The values in the following table are the density and volume per atom of 12 crystals that contain gallium. I obtained them from rev-vdW-DF2 calculations carried out in VASP 6.6.1. Unlike the other columns, the mean atomic mass comes from the formula and not from any calculation.

```
crystal     structure  density (g/cm³)  volume per atom (Å³)  mean atomic mass (u)
Ga2CuSiO6       P-6m2             5.04                  10.8                  32.7
AlGa2SbN2        P3m1             5.38                  16.3                  52.7
Ga4TeSeS2          Cm             4.61                  24.7                  68.7
Ga3In5Se8        P3m1             5.26                  27.9                  88.4
Ga3InS4          P3m1             4.09                  23.0                  56.5
Ga2Ge3Se6         R3m             5.52                  22.7                  75.6
AlGa2B3N6        P3m1             3.92                  10.0                  23.6
GaIn7Se8           Cm             5.34                  29.2                  94.1
Ga3SbN2          P3m1             5.98                  16.6                  59.8
GaGe2BiTe5       P3m1             6.76                  29.0                 118.0
GaInSe2           R3m             5.22                  27.2                  85.6
GaSe             R-3m             4.93                  25.0                  74.3
```

The largest volume per atom in the table belongs to GaIn7Se8 (29.2 Å³), the smallest to AlGa2B3N6 (10.0 Å³). I see a general tendency for the volume per atom to be larger in crystals whose mean atomic mass is higher. The tendency does not hold for Ga2Ge3Se6 and Ga4TeSeS2: with 75.6 u the mean atomic mass of Ga2Ge3Se6 is higher than the 68.7 u of Ga4TeSeS2, while the volume per atom of Ga2Ge3Se6, 22.7 Å³, is smaller than that of Ga4TeSeS2, 24.7 Å³. I compared the 3 crystals that contain nitrogen with the remainder. Their mean volume per atom is 14.3 Å³, that of the others 24.4 Å³.